Calculations with PBE in VASP 6.6.1 provide the surface energy and band gap of 9 films that contain barium, which are given in the table below.

```
crystal          crystal structure    film  surface energy (J/m²)  band gap (eV)
BaSi(001)                     Cmcm   8.3 Å                   0.54           0.00
BaAl4(100)                  I4/mmm  13.7 Å                   0.78           0.00
BaSrCuO3(100)                 C2/m  13.0 Å                   0.42           0.00
Ba3BiN(10-10)             P6_3/mmc  20.2 Å                   0.37           0.46
BaCd2As2(10-11)              P-3m1   3.5 Å                   0.39           0.92
BaAg2S2(11-20)               P-3m1   6.6 Å                   0.39           1.16
BaZrS3(001)                   Pnma   7.0 Å                   0.42           1.70
BaS(001)                 rock salt   9.6 Å                   0.31           2.21
BaWO4(001)                  I4_1/a   6.5 Å                   0.33           4.57
```

The surface energy and the band gap tend to move in opposite directions: where the surface energy is higher, the band gap is usually smaller. Not every pair follows this pattern. For BaZrS3(001) the surface energy is 0.42 J/m² and for Ba3BiN(10-10) it is 0.37 J/m², so BaZrS3(001) has the higher surface energy, yet the band gap of BaZrS3(001), 1.70 eV, is larger than the 0.46 eV of Ba3BiN(10-10). The surface energy ranges from 0.31 J/m² for BaS(001) to 0.78 J/m² for BaAl4(100).